**Net spin moment per atom and band gap of crystals of three elements**

For 14 crystals of three elements, the net spin moment per atom and band gap were calculated with HSE06 in VASP 6.6.1, and the table gathers the results. Before these calculations, the crystal structures were relaxed with r2SCAN. Unlike the other columns, the mean atomic mass comes straight from the formula rather than from the calculations.

```
crystal    structure  net moment per atom (μB)  mean atomic mass (u)  band gap (eV)
Mn2AlCo        F-43m                       2.0                    49            0.0
BaMn3O4         Cmmm                       1.4                    46            0.0
CaMnO2        P4/mmm                       1.2                    32            2.1
Cr2CdS4       spinel                       0.9                    49            2.0
VCrO4           Cmcm                       0.5                    28            3.2
AlCo5Si4      P4/mmm                       0.4                    43            0.0
ZrNiO3           R-3                       0.4                    40            4.7
CsNiCl3     P6_3/mmc                       0.4                    60            4.1
Ti3CrN4       P4/mmm                       0.3                    31            0.0
Ca3Mn2O8        R-3m                       0.3                    28            3.1
Ti3WO8          C2/m                       0.2                    38            0.0
Cu3Sn4O12       Im-3                       0.1                    45            0.0
Y5Mo2O12        C2/m                       0.1                    44            1.3
Mn2TeSe       P4/mmm                       0.0                    79            1.2
```

No other crystal in the table reaches the net spin moment per atom of Mn2AlCo, 2.0 μB, and none falls below that of Mn2TeSe, 0.0 μB. Set against each other, the net spin moments per atom and band gaps of these crystals scatter without a clear pattern. Those that contain manganese, 5 in all, reach a mean net spin moment per atom of 1.0 μB, while the remaining crystals average 0.4 μB.